# Computed densities for crystals that contain zirconium

Computed with PET-MAD-S 1.6 (UPET): densities for 13 crystals that contain zirconium. Only the mean atomic mass is not a calculated value. It follows from the formula.

| crystal | structure | density (g/cm³) | mean atomic mass (u) |
|---|---|---|---|
| ZrZnH6 | R-3m | 5.028 | 20.33 |
| ZrSiC2 | R3m | 4.437 | 35.83 |
| ZrB2 | P6/mmm | 6.086 | 37.61 |
| Zr2Ti3N5 | I4/mmm | 6.126 | 39.61 |
| KLaZr2O6 | I-42m | 5.476 | 45.64 |
| Zr2CN | Pmmn | 6.900 | 52.12 |
| ScZr2HfCu4Si8 | I4mm | 5.969 | 55.30 |
| ZrHfO4 | Pban | 8.241 | 55.62 |
| Zr4GeC3 | P-43m | 5.242 | 59.19 |
| Zr3HfN4 | R-3m | 8.760 | 63.52 |
| ZrHf2NbSi4 | Pmm2 | 7.803 | 81.68 |
| Zr7Nb2 | P-6m2 | 6.901 | 91.60 |
| Zr3HfRe8 | P3m1 | 15.462 | 161.82 |

The density ranges from 4.437 g/cm³ for ZrSiC2 to 15.462 g/cm³ for Zr3HfRe8. The mean atomic mass and the density tend to move together: higher mean atomic mass, higher density. Compare Zr4GeC3 and Zr2Ti3N5: the mean atomic mass of Zr4GeC3 is higher (59.19 u against 39.61 u), while its density is lower (5.242 g/cm³ against 6.126 g/cm³). Zr4GeC3 is less dense than Zr2Ti3N5 even though its atoms are heavier, because they take up more room: 18.750 Å³ per atom against 10.737 Å³. Density is mean atomic mass over volume per atom, so the larger volume outweighs the extra mass. Keep in mind that this type of calculation doesn't establish that every crystal listed can be made. Some are hypothetical.